# Crystals that contain copper: volume per atom and formation energy

The values below are calculated with RPBE in SIESTA 5.4.2 and cover the volume per atom and formation energy of 11 crystals that contain copper. RPBE usually gives volumes slightly larger than measured, and hence densities slightly too low.

```json
[
  {"crystal": "InCuAg", "structure": "P3m1", "volume per atom (Å³)": 18.70, "formation energy (eV/atom)": 0.1020},
  {"crystal": "Cu9Ag3Sn4", "structure": "Pm", "volume per atom (Å³)": 16.59, "formation energy (eV/atom)": 0.0605},
  {"crystal": "TiNiCuW", "structure": "P4mm", "volume per atom (Å³)": 14.06, "formation energy (eV/atom)": 0.0410},
  {"crystal": "InCuAu", "structure": "P3m1", "volume per atom (Å³)": 18.91, "formation energy (eV/atom)": 0.0207},
  {"crystal": "CuPtIrRu", "structure": "P4mm", "volume per atom (Å³)": 14.33, "formation energy (eV/atom)": -0.0303},
  {"crystal": "BaGa4Cu3", "structure": "P4/mmm", "volume per atom (Å³)": 20.32, "formation energy (eV/atom)": -0.1742},
  {"crystal": "AlCuIrRu", "structure": "P4mm", "volume per atom (Å³)": 13.72, "formation energy (eV/atom)": -0.1799},
  {"crystal": "Zr4Cu3Ir", "structure": "P4/mmm", "volume per atom (Å³)": 17.96, "formation energy (eV/atom)": -0.3023},
  {"crystal": "Al4CuPt", "structure": "I422", "volume per atom (Å³)": 15.97, "formation energy (eV/atom)": -0.4457},
  {"crystal": "Rb4CuBiBr3", "structure": "P-6m2", "volume per atom (Å³)": 51.42, "formation energy (eV/atom)": -1.1417},
  {"crystal": "VAlCu4O8", "structure": "P2/m", "volume per atom (Å³)": 10.59, "formation energy (eV/atom)": -1.1902}
]
```

The formation energy and the volume per atom show no clear relation in this table. The volume per atom ranges from 10.59 Å³ for VAlCu4O8 to 51.42 Å³ for Rb4CuBiBr3.